# Ionisation energy, electron affinity and band gap for a set of sheets that contain zinc

The table lists the ionisation energy, electron affinity and band gap of 6 sheets that contain zinc, calculated with HSE06 in the unnamed code. The calculations were performed on structures relaxed beforehand with PBE.

```json
[
  {"crystal": "ZnPb2O3", "ionisation energy (eV)": 4.999, "electron affinity (eV)": 1.748, "band gap (eV)": 3.251},
  {"crystal": "MnZnCl4", "ionisation energy (eV)": 7.916, "electron affinity (eV)": 3.333, "band gap (eV)": 4.583},
  {"crystal": "ZnSn2O3", "ionisation energy (eV)": 5.493, "electron affinity (eV)": 2.520, "band gap (eV)": 2.973},
  {"crystal": "ZnGe2O3", "ionisation energy (eV)": 5.419, "electron affinity (eV)": 2.368, "band gap (eV)": 3.050},
  {"crystal": "MgMnZn2Cl8", "ionisation energy (eV)": 7.968, "electron affinity (eV)": 3.102, "band gap (eV)": 4.866},
  {"crystal": "MgZnCl4", "ionisation energy (eV)": 8.965, "electron affinity (eV)": 2.921, "band gap (eV)": 6.043}
]
```

A larger band gap is, for most entries, accompanied by a higher ionisation energy. Compared with ZnSn2O3, ZnPb2O3 combines a larger band gap (3.251 eV versus 2.973 eV) with a lower ionisation energy (4.999 eV versus 5.493 eV), contrary to the tendency stated above. Among these crystals, MgZnCl4 has the largest band gap (6.043 eV) and ZnSn2O3 the smallest band gap (2.973 eV). Among the entries, 3 crystals contain chlorine. Their mean band gap is 5.164 eV, against 3.091 eV for the rest of the table.